We look at 7 crystals that contain sulfur. Their minimum direct gaps were calculated with HSE06@PBE. The code was GPAW. The crystal structures were relaxed beforehand with PBEsol. The mean atomic mass does not depend on the method. It follows from the formula.

```
crystal   structure  minimum direct gap (eV)  mean atomic mass (u)
Sr2SnS4        Ama2                    3.566                    60
SrAlS2F      P4/mmm                    1.820                    40
NaS        P6_3/mmc                    2.352                    28
NaAgB2S4       I422                    2.972                    35
LiNbS3          R3c                    1.517                    39
Ag6SbPS6         R3                    2.402                    71
ZrSO         P4/nmm                    1.770                    46
```

In this table, mean atomic mass and minimum direct gap show no clear relation. Sr2SnS4 has the largest minimum direct gap, at 3.566 eV. LiNbS3 has the smallest, at 1.517 eV.